Here we list 14 films with (010) faces together with their band gap and ionisation energy. The values are results of HSE06@PBE calculations that we run in GPAW. The crystal structures used here are relaxed beforehand with r2SCAN.

| crystal | crystal structure | film | band gap (eV) | ionisation energy (eV) |
|---|---|---|---|---|
| Ba3P4(010) | Fdd2 | 9.2 Å | 1.2 | 3.1 |
| AlIn2Sb3(010) | Imm2 | 13.6 Å | 1.3 | 4.8 |
| YGaIn2N4(010) | Cm | 3.6 Å | 2.5 | 5.0 |
| GaIn2AsP2(010) | Imm2 | 12.3 Å | 1.5 | 5.3 |
| ZnBeHgTe3(010) | Cm | 6.4 Å | 2.3 | 5.7 |
| GaAlAs2(010) | Cm | 10.0 Å | 2.0 | 5.7 |
| KSeCN(010) | Pbcm | 13.4 Å | 4.6 | 6.2 |
| AlGa3P2N2(010) | Cm | 3.5 Å | 3.4 | 6.4 |
| SrSO3(010) | P2_1/m | 7.9 Å | 5.2 | 6.6 |
| TaTlS3(010) | Pnma | 5.2 Å | 2.3 | 6.8 |
| Ag2S(010) | Cmcm | 6.9 Å | 3.0 | 6.8 |
| Ta2O5(010) | Cmmm | 6.6 Å | 3.8 | 6.8 |
| PbF2(010) | Pnma | 3.9 Å | 6.0 | 7.9 |
| HfO2(010) | Pca2_1 | 15.0 Å | 5.4 | 8.2 |

At the top of the range for band gap stands PbF2(010) with 6.0 eV. At the bottom stands Ba3P4(010) with 1.2 eV. In most cases, a higher ionisation energy goes together with a larger band gap. The tendency does not hold for TaTlS3(010) and KSeCN(010). With 6.8 eV against 6.2 eV, TaTlS3(010) has the higher ionisation energy, yet its band gap (2.3 eV) is smaller than that of KSeCN(010) (4.6 eV). The 3 crystals that contain oxygen have a mean band gap of 4.8 eV, the others one of 2.7 eV.